# Data for films with (11-20) faces: surface energy and mean nearest-neighbour distance

Listed below are 7 films with (11-20) faces with their surface energy and mean nearest-neighbour distance. All values were computed with MACE-MPA-0 using MACE.

| crystal | crystal structure | film | surface energy (J/m²) | mean nearest-neighbour distance (Å) |
|---|---|---|---|---|
| WMoSi2C4(11-20) | P3m1 | 4.6 Å | 2.2 | 1.89 |
| MgPtO2(11-20) | R-3m | 7.4 Å | 0.8 | 1.96 |
| AlGa2AsP2(11-20) | P3m1 | 7.9 Å | 0.7 | 2.36 |
| BaAl2P2(11-20) | P6_3/mmc | 6.0 Å | 0.6 | 2.50 |
| Cd3Te2Se(11-20) | P3m1 | 6.9 Å | 0.2 | 2.73 |
| InBP2(11-20) | R3m | 3.7 Å | 0.2 | 2.05 |
| ZrHfSe4(11-20) | R-3m | 10.0 Å | -0.1 | 2.62 |

- Crystals with a larger mean nearest-neighbour distance tend to have a lower surface energy.
- Counter to this, BaAl2P2(11-20) combines a larger mean nearest-neighbour distance than InBP2(11-20) (2.50 Å against 2.05 Å) with a higher surface energy (0.6 J/m² against 0.2 J/m²).
- No crystal in the table exceeds WMoSi2C4(11-20) in surface energy (2.2 J/m²), and none falls below ZrHfSe4(11-20) (-0.1 J/m²).